### Results on lattice parameter a and lattice parameter b for crystals of space group Immm that contain nitrogen

For 10 crystals of space group Immm that contain nitrogen, the lattice parameter a and lattice parameter b have been calculated with PBEsol, using CP2K. The results are collected in the table below.

| crystal | a (Å) | b (Å) |
|---|---|---|
| La2TaN3O | 3.95 | 4.04 |
| Y2TaN3O | 3.85 | 3.96 |
| Lu2TaN3O | 3.83 | 3.94 |
| Sc2TaN3O | 3.82 | 3.95 |
| TaAl2N3O | 3.80 | 4.11 |
| Sc3S2N | 3.39 | 4.97 |
| Sc3SN2 | 3.26 | 4.82 |
| Sc2GaN3 | 3.12 | 4.47 |
| HfTi2CN2 | 3.07 | 4.39 |
| Sc2AlN3 | 3.07 | 4.42 |

A larger lattice parameter b is, for the most part, accompanied by a smaller lattice parameter a. The comparison of Sc3S2N with HfTi2CN2 runs against this tendency. Although the lattice parameter b of Sc3S2N is larger, at 4.97 Å compared with 4.39 Å, its lattice parameter a of 3.39 Å is larger than the 3.07 Å of HfTi2CN2. The series Sc2TaN3O 3.82 Å, Y2TaN3O 3.85 Å, La2TaN3O 3.95 Å differs only in one element, taken from successive rows of the same group. Its lattice parameter a rises throughout. For the 5 entries that contain oxygen, the mean lattice parameter a amounts to 3.85 Å, as against 3.18 Å for the remainder.